## Transverse speed of sound, elastic constant C11, bulk modulus and maximum zone-centre phonon frequency without LO shift for a set of crystals that contain cobalt

The data set covers 16 crystals that contain cobalt. For each of them it gives the transverse speed of sound, elastic constant C11, bulk modulus and maximum zone-centre phonon frequency without LO shift, calculated with SevenNet-l3i5 using SevenNet.

```
crystal      structure  transverse speed of sound (km/s)  C11 (GPa)  bulk modulus (GPa)  max. phonon at Γ, no LO shift (cm⁻¹)
TiCo6Si6        P6/mmm                             3.781     289.04                 212                                 495.6
Al5Co           I4/mcm                             3.135     134.16                  95                                 407.6
Co2NiRuSi8      P4/mmm                             2.223     196.25                 172                                 401.5
Co3IrSi3Ge          R3                             2.555     236.67                 162                                 401.2
Nb2AlCo7Mo3        R3m                             2.876     369.75                 248                                 373.6
CoPdSi        P6_3/mmc                             2.366     301.94                 218                                 358.3
TiCo6SiGe5        P6mm                             2.967     255.71                 176                                 343.8
Al2CoAg         P4/mmm                             2.265     205.92                 129                                 341.8
Co3Ni2Ru         P-3m1                             2.849     391.06                 237                                 333.1
Mn2CoPd         P4/mmm                             2.700     229.80                 163                                 302.8
Co2Cu           I4/mmm                             2.771     327.71                 192                                 284.6
TiCo6W           P-6m2                             2.662     341.39                 231                                 275.0
CoHgAsBr          P3m1                             0.998      38.52                  27                                 272.0
Fe3Co2Ni         P-3m1                             2.399     224.61                  85                                 260.6
CrCoTe2          P-3m1                             2.014     118.64                  83                                 209.1
CoIrRu2         I4/mmm                             2.558     358.01                 290                                 198.5
```

As a tendency, bulk modulus and elastic constant C11 rise together. Entries with a higher bulk modulus generally show a higher elastic constant C11. For Co2NiRuSi8 and Co3IrSi3Ge the tendency is reversed: bulk modulus 172 GPa against 162 GPa, elastic constant C11 196.25 GPa against 236.67 GPa, so Co2NiRuSi8 has the higher bulk modulus but the lower elastic constant C11. At the top end of the bulk modulus range stands CoIrRu2 with 290 GPa. The bottom end is CoHgAsBr with 27 GPa.